For 15 crystals that contain platinum, this entry gives shear modulus, Poisson's ratio, density and linear thermal expansion coefficient at 300 K as obtained from PET-OMAD-S calculations in UPET.

```
crystal     structure  shear modulus (GPa)  Poisson's ratio  density (g/cm³)  linear thermal expansion at 300 K (×10⁻⁶/K)
TaPt             Pmma               109.07           0.3115            19.61                                         7.58
VPt              Pmma               120.02           0.2914            14.84                                         8.15
PtRu           P4/mmm               162.55           0.2714            17.42                                         8.17
AuPt3      Cu3Au type                40.05           0.4205            21.00                                         8.65
PdPtAs4        P2_1/c                66.67           0.2806             9.28                                         8.69
YPtSb    half-Heusler                52.41           0.2853             9.67                                         9.22
PtSi2        fluorite                23.60           0.4253             8.77                                        10.37
AgPt            P-3m1                60.36           0.3504            16.07                                        10.74
InPt3      Cu3Au type                61.13           0.3631            18.28                                        10.88
Al3Pt           P-6m2                26.13           0.3855             7.36                                        13.66
ScPt        CsCl type                40.79           0.3648            11.52                                        14.96
Li2AlPt         F-43m                37.82           0.3094             7.29                                        14.97
Cu2Pt            Immm                48.77           0.3806            14.10                                        15.21
LiIn2Pt       Heusler                27.57           0.3667            10.38                                        16.70
Li2PtSb         F-43m                27.52           0.3530             8.88                                        17.66
```

The linear thermal expansion coefficient at 300 K and the shear modulus mostly move in opposite directions in this table. Compared with PtSi2, Cu2Pt has a larger linear thermal expansion coefficient at 300 K, 15.21 ×10⁻⁶/K against 10.37 ×10⁻⁶/K. Even so, its shear modulus of 48.77 GPa is higher than that of PtSi2, 23.60 GPa. Among the 3 crystals that contain lithium, the linear thermal expansion coefficient at 300 K averages 16.44 ×10⁻⁶/K. The remaining crystals average 10.52 ×10⁻⁶/K.